Crystals that contain oxygen, calculated formation energy, density and volume per atom

Each row gives formation energy, density and volume per atom for one of 17 crystals that contain oxygen. The values come from SevenNet-l3i5 calculations in SevenNet 0.13.0.

| crystal | formation energy (eV/atom) | density (g/cm³) | volume per atom (Å³) |
|---|---|---|---|
| CaIrO3 (I4/mcm) | −1.57 | 7.8 | 11.925 |
| TiTaNb2O8 (Pm) | −2.62 | 6.3 | 11.901 |
| SrRuO3 (I4/mcm) | −1.76 | 6.3 | 12.566 |
| Zr4HfO10 (Immm) | −3.31 | 6.9 | 11.285 |
| Ge2SnO6 (C2/c) | −1.59 | 4.8 | 13.874 |
| AlNO4 (P3_221) | −1.00 | 2.7 | 10.704 |
| NaLaHf2O6 (I-42m) | −3.27 | 7.6 | 13.501 |
| Zr2NbO6 (Immm) | −2.91 | 6.1 | 11.202 |
| Bi4S3O3 (P2/m) | −0.57 | 7.8 | 20.853 |
| Ba3ZrSn2O9 (P-3m1) | −2.55 | 6.6 | 14.892 |
| Ba2LaAg3O6 (P4/mmm) | −1.60 | 6.3 | 18.270 |
| SnSiO4 (I-4) | −2.04 | 3.1 | 18.855 |
| Zn3CuO4 (Cm) | −1.13 | 5.5 | 12.300 |
| Ti3Bi4O12 (I4/mmm) | −2.06 | 7.9 | 12.911 |
| MgZn2O3 (Cm) | −1.83 | 4.6 | 12.346 |
| Ba2ClOF (Cmme) | −2.96 | 4.2 | 27.001 |
| Mg2HfGeO6 (R3) | −2.62 | 6.1 | 10.859 |

For these crystals, the formation energy and the volume per atom appear unrelated.